A table of densities of states near the Fermi level for crystals that contain germanium

The values in the following table, the densities of states near the Fermi level of 8 crystals that contain germanium, were obtained from revTPSS calculations in VASP. The calculations use crystal structures that had already been relaxed with another method, PBE. Only the mean atomic mass is not a calculated result. It is obtained from the formula.

| crystal | mean atomic mass (u) | DOS within 0.2 eV of the Fermi level (states/eV per atom) |
|---|---|---|
| TiVSi3Ge (C2) | 42.6 | 0.3 |
| TiTaSi3Ge (C2) | 64.3 | 0.3 |
| Ge3Sn4C3 (Imm2) | 72.9 | 0.2 |
| IrRuSiGe (P4mm) | 98.5 | 0.5 |
| Ta3NbGe4 (Pmmm) | 115.8 | 0.7 |
| Pd2GeBi (Cm) | 123.6 | 0.4 |
| GePb2C (P3m1) | 124.8 | 0.4 |
| TaGe (P6_3/mmc) | 126.8 | 0.9 |

The mean atomic mass and the density of states near the Fermi level largely go together: a higher mean atomic mass usually comes with a higher density of states near the Fermi level. One exception is GePb2C, which has a higher mean atomic mass than Ta3NbGe4 (124.8 u against 115.8 u) but a lower density of states near the Fermi level (0.4 states/eV per atom against 0.7 states/eV per atom). A mean density of states near the Fermi level of 0.6 states/eV per atom belongs to the 3 crystals that contain tantalum, and one of 0.4 states/eV per atom to all the others.